Data brief on crystals of three elements: mean nearest-neighbour distance and density

This brief covers 8 crystals of three elements. The mean nearest-neighbour distance and density in the table come from my PET-MAD-S 1.6 calculations in UPET. The column for mean atomic mass is derived from each formula, not computed.

```
crystal   structure  mean atomic mass (u)  mean nearest-neighbour distance (Å)  density (g/cm³)
MoPb2O5        C2/m                  73.8                               1.9729             7.01
Si3SnO8        Cmmm                  27.6                               1.8022             5.20
B2SbAs           Cm                  54.6                               2.1266             5.72
VWN2           Amm2                  65.7                               2.0981            11.64
YZnPt          I4mm                 116.5                               2.8192            10.13
GeSb2Te4       R-3m                 118.1                               3.0057             6.55
CaHgAs        P-62m                 105.2                               2.9587             7.29
SrZrPt4       F-43m                 159.9                               2.8496            14.30
```

On the whole, the mean nearest-neighbour distance follows the mean atomic mass: a higher mean atomic mass mostly comes with a larger mean nearest-neighbour distance. I note an exception in MoPb2O5 and B2SbAs. The mean atomic mass is 73.8 u for MoPb2O5 and 54.6 u for B2SbAs, and the mean nearest-neighbour distance is 1.9729 Å and 2.1266 Å, so the mean nearest-neighbour distance of MoPb2O5 is smaller. Of all entries, GeSb2Te4 shows the largest mean nearest-neighbour distance, 3.0057 Å. At the other end is Si3SnO8, with 1.8022 Å.